For 17 crystals of three elements, the table gives the minimum direct gaps that the unnamed code yields at the HSE06 level. The structures come from a prior relaxation with PBEsol. The formula alone fixes the mean atomic mass, so the calculations do not affect it.

```
crystal   structure  mean atomic mass (u)  minimum direct gap (eV)
Y2Cl3F3       P-6m2                  42.6                      5.7
Ru2SiGe        P2_1                  75.7                      0.8
Na3VO4        I-42m                  23.0                      5.8
Zr3HfO8       P-42m                  48.3                      5.9
HfSi3C4        P3m1                  38.8                      1.6
Ni2PBr        P-4m2                  57.1                      0.9
SrCaO4         I422                  31.9                      5.0
WMo2O9        P-3m1                  43.3                      1.3
Ti3PbO8        Cmmm                  39.9                      2.5
MgSiO3          R3c                  20.1                      7.5
HfSi2O6          C2                  36.7                      7.1
Zr3HfO8       Pm-3m                  48.3                      5.0
Al4Sb3As       Amm2                  68.5                      1.1
GaIn3N4          Pm                  58.8                      1.1
ScGaN2         R-3m                  35.7                      4.3
ZnSn5O6          Cm                  62.9                      1.6
Zn2As2O7       C2/m                  35.7                      4.4
```

MgSiO3 shows the largest minimum direct gap in the table (7.5 eV), while Ru2SiGe shows the smallest (0.8 eV). Where the mean atomic mass is higher, the minimum direct gap is usually smaller. One exception involves Zr3HfO8 (P-42m) and ScGaN2. The mean atomic mass of Zr3HfO8 (P-42m) is higher (48.3 u against 35.7 u), but its minimum direct gap is larger (5.9 eV against 4.3 eV). Averaged over the 10 crystals that contain oxygen, the minimum direct gap comes to 4.6 eV, against 2.2 eV for the rest. Compare Y2Cl3F3 and WMo2O9: the mean atomic mass is almost equal (42.6 u, 43.3 u), whereas the minimum direct gap differs clearly (5.7 eV, 1.3 eV).